Fermi velocity and density of states near the Fermi level across a set of crystals that contain lithium

The table lists 15 crystals that contain lithium together with their Fermi velocity and density of states near the Fermi level, as calculated with PBE in Elk. Unlike the other columns, the mean atomic mass comes straight from the formula rather than from the calculations.

| crystal | mean Fermi velocity (×10⁵ m/s) | DOS within 0.2 eV of the Fermi level (states/eV per atom) | mean atomic mass (u) |
|---|---|---|---|
| LiAl2Ni (Heusler) | 9.24 | 0.3 | 29.9 |
| LiMg2Hg (Heusler) | 11.17 | 0.3 | 64.0 |
| LiMg2Ga (Heusler) | 6.93 | 0.3 | 31.3 |
| LiAu (R-3m) | 9.92 | 0.3 | 102.0 |
| LiHg (CsCl type) | 11.62 | 0.3 | 103.8 |
| Li2AlAg (F-43m) | 9.88 | 0.3 | 37.2 |
| LiCu (R-3m) | 8.91 | 0.3 | 35.2 |
| LiPd2Sn (Heusler) | 8.54 | 0.4 | 84.6 |
| LiMgSn (half-Heusler) | 8.28 | 0.4 | 50.0 |
| LiPd2Ge (Heusler) | 7.03 | 0.5 | 73.1 |
| LiIn2Ru (Heusler) | 6.33 | 0.5 | 84.4 |
| BaLi2 (P6/mmm) | 4.39 | 0.7 | 50.4 |
| LiVS2 (P-3m1) | 0.99 | 0.9 | 30.5 |
| LiLaAg (P-6m2) | 3.16 | 1.0 | 84.6 |
| LiPd3 (Cu3Au type) | 3.09 | 1.0 | 81.5 |

On the whole, the Fermi velocity goes down as the density of states near the Fermi level goes up, although some crystals may not fit the trend. The trend does not hold for LiPd2Sn compared with LiMg2Ga. With 0.4 states/eV per atom against 0.3 states/eV per atom, LiPd2Sn has the higher density of states near the Fermi level, but its Fermi velocity of 8.54 ×10⁵ m/s is higher than that of LiMg2Ga, which is 6.93 ×10⁵ m/s. The Fermi velocity ranges from 0.99 ×10⁵ m/s for LiVS2 up to 11.62 ×10⁵ m/s for LiHg.